Computed values: band gaps of crystals that contain oxygen

The table covers 10 crystals that contain oxygen. Its columns give the band gaps, computed with DD-r2SCANH in VASP. The geometries come from an earlier relaxation with r2SCAN. Mean atomic mass comes from the chemical formula alone. No calculation was needed for it.

| crystal | structure | band gap (eV) | mean atomic mass (u) |
|---|---|---|---|
| ZrHfPb2O6 | P4/mmm | 3.832 | 78.0 |
| HfCdO3 | I4/mcm | 3.065 | 67.8 |
| TaAgO3 | cubic perovskite | 3.843 | 67.4 |
| Hf3SnO8 | Cmmm | 4.416 | 65.2 |
| Ba2HfTiO6 | Fm-3m | 4.586 | 59.7 |
| ZnO | wurtzite | 2.768 | 40.7 |
| Mg4SeO3 | Pm-3m | 5.833 | 28.0 |
| Ca3V2O8 | C2/m | 6.147 | 26.9 |
| TiO2 | Fd-3m | 6.839 | 26.6 |
| MgO | rock salt | 8.504 | 20.2 |

Crystals with a larger band gap tend to have a lower mean atomic mass. The rule is not strict. TaAgO3 is an exception. Its band gap is larger than that of ZnO (3.843 eV against 2.768 eV). Yet its mean atomic mass is higher: 67.4 u against 40.7 u. Of all the crystals here, MgO has the largest band gap: 8.504 eV. At the other end sits ZnO, with 2.768 eV. For the 4 crystals that contain hafnium, the band gap averages 3.975 eV. For all the others it averages 5.656 eV.